# Crystals of space group P-6m2 that contain copper: elastic constant C33 and formation energy

Listed below are 11 crystals of space group P-6m2 that contain copper with their elastic constant C33 and formation energy, as computed with SevenNet-0 in SevenNet.

| crystal | C33 (GPa) | formation energy (eV/atom) |
|---|---|---|
| Co2NiCu | 352 | 0.068 |
| Co5Cu | 329 | 0.021 |
| Ta3Cu5 | 326 | 0.283 |
| NiCuPt2 | 309 | −0.071 |
| NiCuIr2 | 290 | 0.115 |
| MgCuO2 | 258 | −1.575 |
| Co3Cu | 251 | 0.068 |
| CoCu7 | 231 | 0.220 |
| TiCu2Mo | 186 | 0.105 |
| TiTaCu2 | 179 | 0.167 |
| InCu2Sb | 115 | −0.009 |

Ta3Cu5 has the highest formation energy in the table, 0.283 eV/atom. The lowest value, −1.575 eV/atom, belongs to MgCuO2. Among the crystals listed, the formation energy gives no clear indication of the elastic constant C33.